### Calculated density, estimated Vickers hardness and mean nearest-neighbour distance for crystals that contain gallium

The table gives calculated values of the density, estimated Vickers hardness and mean nearest-neighbour distance for 12 crystals that contain gallium. The calculations were done in UPET 0.3.1 with PET-OMAD-S.

| crystal | density (g/cm³) | estimated Vickers hardness (GPa) | mean nearest-neighbour distance (Å) |
|---|---|---|---|
| AlGaIn3N5 (Cm) | 6.28 | 10.00 | 1.9873 |
| Ga3InB2As6 (P3m1) | 5.41 | 6.03 | 2.2816 |
| Al5Ga2As6P (Cm) | 3.98 | 5.61 | 2.4310 |
| AlGa2As3 (Cmc2_1) | 4.75 | 5.45 | 2.4512 |
| AlGaSbP (I-4m2) | 4.27 | 5.04 | 2.4605 |
| AlGaIn4AsP5 (Cm) | 4.53 | 4.95 | 2.4685 |
| AlGa2InAs4 (Cm) | 5.01 | 4.84 | 2.4704 |
| Al4Ga2Sb3As3 (Cm) | 4.51 | 4.68 | 2.5065 |
| Al4GaSb4As (Cm) | 4.43 | 4.48 | 2.5855 |
| AlGa2In3As6 (C222) | 5.23 | 4.39 | 2.5134 |
| AlGaIn2As4 (P-42m) | 5.11 | 4.34 | 2.5135 |
| Ga2InSb3 (Imm2) | 5.63 | 3.41 | 2.6732 |

The mean nearest-neighbour distance and the estimated Vickers hardness tend to move in opposite directions, so a larger mean nearest-neighbour distance usually comes with a lower estimated Vickers hardness. An exception is Al4GaSb4As: its mean nearest-neighbour distance is larger than that of AlGa2In3As6 (2.5855 Å against 2.5134 Å), yet its estimated Vickers hardness is higher (4.48 GPa against 4.39 GPa). The highest estimated Vickers hardness is found for AlGaIn3N5 and the lowest for Ga2InSb3, with values of 10.00 GPa and 3.41 GPa.